**Crystals of space group Pm that contain sulfur: mean nearest-neighbour distance, lattice parameter b and minimum direct gap**

For 10 crystals of space group Pm that contain sulfur, the table gives the mean nearest-neighbour distance, lattice parameter b and minimum direct gap. The calculations used PBE+D3(BJ) as implemented in VASP. The mean atomic mass follows directly from the formula and was not calculated.

```
crystal       mean nearest-neighbour distance (Å)   b (Å)  mean atomic mass (u)  minimum direct gap (eV)
Bi3SbTe3S3                                   2.89  4.1487                122.77                      0.4
Bi2Sb2TeSe4S                                 2.83  4.0960                113.70                      0.4
W4Se5S3                                      2.46  3.2317                102.20                      1.2
W4SeS7                                       2.42  3.1690                 86.56                      1.4
Mo4Se7S                                      2.49  3.2613                 80.72                      1.1
Ga8Te2Se5S                                   2.47  3.8344                 77.49                      0.6
Mo4Te3S5                                     2.48  3.2759                 77.24                      1.0
Mo4Se5S3                                     2.45  3.2281                 72.90                      1.1
Zr4Se3S5                                     2.55  3.5911                 63.51                      0.5
ZrHfS6                                       2.33  3.5907                 57.76                      1.1
```

The minimum direct gap tends to be smaller in crystals whose mean nearest-neighbour distance is larger. For W4Se5S3 and ZrHfS6 the order is not as expected. W4Se5S3 has a larger mean nearest-neighbour distance (2.46 Å against 2.33 Å) and a larger minimum direct gap (1.2 eV against 1.1 eV). Mo4Se7S and Ga8Te2Se5S likewise depart from the trend. Of the two, Mo4Se7S has the larger mean nearest-neighbour distance (2.49 Å and 2.47 Å). The minimum direct gap of Mo4Se7S (1.1 eV) is nonetheless larger than that of Ga8Te2Se5S (0.6 eV). Mo4Se7S and Ga8Te2Se5S have nearly the same mean nearest-neighbour distance, 2.49 Å and 2.47 Å. Their minimum direct gaps differ clearly, 1.1 eV against 0.6 eV.